**Calculated shear modulus and maximum zone-centre phonon frequency without LO shift for crystals of three elements**

For 18 crystals of three elements I computed the shear modulus and maximum zone-centre phonon frequency without LO shift using PET-MAD-S 1.6 as implemented in UPET. The values are collected below.

```
crystal   structure  shear modulus (GPa)  max. phonon at Γ, no LO shift (cm⁻¹)
SrAgN      P4_2/mmc                 38.2                                648.96
MgZnO2       Pmn2_1                 37.8                                627.43
HfNb2C     P6_3/mmc                 49.4                                591.79
MgZnO2        P-4m2                 44.8                                544.49
Hf4AlN3    P6_3/mmc                121.0                                542.79
Y2InN3         Immm                 98.1                                511.61
Si4GeSn        P3m1                 42.0                                482.97
Al4As3P        Amm2                 41.8                                394.69
Ru4SiPb3         R3                 41.9                                378.69
AlCuTe2         R3m                 22.1                                373.33
ZnAl6Pd        Pmmm                 43.9                                347.46
Ge7SnPb4       P3m1                 21.3                                256.00
Y2PCl3       P4/mmm                 32.2                                250.94
K6MgTe4      P6_3mc                  6.9                                244.12
K2PbBr6      P4/mnc                  6.3                                175.23
LaSeBr         Pnma                 17.4                                169.49
Pb3Te2S      I4/mmm                 20.4                                165.24
Pt4Pb7Sb         R3                 12.7                                155.17
```

SrAgN has the highest maximum zone-centre phonon frequency without LO shift in the table, 648.96 cm⁻¹, and Pt4Pb7Sb the lowest, 155.17 cm⁻¹. On the whole, the shear modulus is higher where the maximum zone-centre phonon frequency without LO shift is higher. SrAgN does not fit this: its maximum zone-centre phonon frequency without LO shift is higher than that of Y2InN3 (648.96 cm⁻¹ against 511.61 cm⁻¹), yet its shear modulus is lower (38.2 GPa against 98.1 GPa). I see the same kind of exception for MgZnO2 (Pmn2_1) and ZnAl6Pd. With 627.43 cm⁻¹, MgZnO2 (Pmn2_1) has a higher maximum zone-centre phonon frequency without LO shift than ZnAl6Pd with 347.46 cm⁻¹, but its shear modulus of 37.8 GPa is lower than the 43.9 GPa of ZnAl6Pd. I note that MgZnO2 (P-4m2) and Hf4AlN3 share nearly the same maximum zone-centre phonon frequency without LO shift (544.49 cm⁻¹, 542.79 cm⁻¹) but differ clearly in shear modulus (44.8 GPa, 121.0 GPa). I get a mean maximum zone-centre phonon frequency without LO shift of 567.79 cm⁻¹ for the 3 crystals that contain nitrogen and 343.80 cm⁻¹ for the remaining ones.